Each row is one of 15 oxygen interstitials, and the columns give the maximum shift of a host atom and defect formation energy. The numbers are calculated, using SevenNet-0 as implemented in SevenNet 0.13.0.

```
crystal    crystal structure                                                                   defect  max. shift of a host atom (Å)  defect formation energy (eV)
MgTiTa2O8                 P2                                         O interstitial, cell of 25 atoms                          0.632                           2.0
Si5Ge6Sn                P3m1                                         O interstitial, cell of 37 atoms                          0.583                          −2.0
CdPbSeS                  R3m                                         O interstitial, cell of 29 atoms                          0.556                          −0.7
Si3Ge3N8                  R3                                         O interstitial, cell of 29 atoms                          0.501                           1.2
TaB                rock salt                                         O interstitial, cell of 33 atoms                          0.484                          −0.9
KLiTe                 P4/nmm  O interstitial, −1% biaxial strain in the (001) plane, cell of 25 atoms                          0.483                          −1.1
Al3Pt2                 P-3m1                                         O interstitial, cell of 31 atoms                          0.471                          −1.0
GdPtBi          half-Heusler                                         O interstitial, cell of 25 atoms                          0.468                          −1.8
ZnS              zinc blende                                         O interstitial, cell of 33 atoms                          0.454                           0.1
Si3N4                  I-43d                                         O interstitial, cell of 29 atoms                          0.404                           2.4
TiN                rock salt                                         O interstitial, cell of 33 atoms                          0.312                           1.1
ScIn3             Cu3Au type                                         O interstitial, cell of 33 atoms                          0.296                          −3.1
Pd                       fcc                                         O interstitial, cell of 28 atoms                          0.240                           0.9
NbN                  WC type                                         O interstitial, cell of 37 atoms                          0.195                           0.8
Si5GeN8                   Pm                                         O interstitial, cell of 29 atoms                          0.192                           1.9
```

If you scan the defect formation energy column, the top value belongs to the O interstitial in Si3N4 with 2.4 eV and the bottom value to the O interstitial in ScIn3 with −3.1 eV. If you look for a relation between the maximum shift of a host atom and the defect formation energy here, you won't find a clear one. Group the crystals into those that contain nitrogen, 5 of them, and the others. The mean defect formation energy is 1.5 eV for the first group and −0.8 eV for the second.

The energies refer to neutral defects, where atoms are exchanged with the pure elements.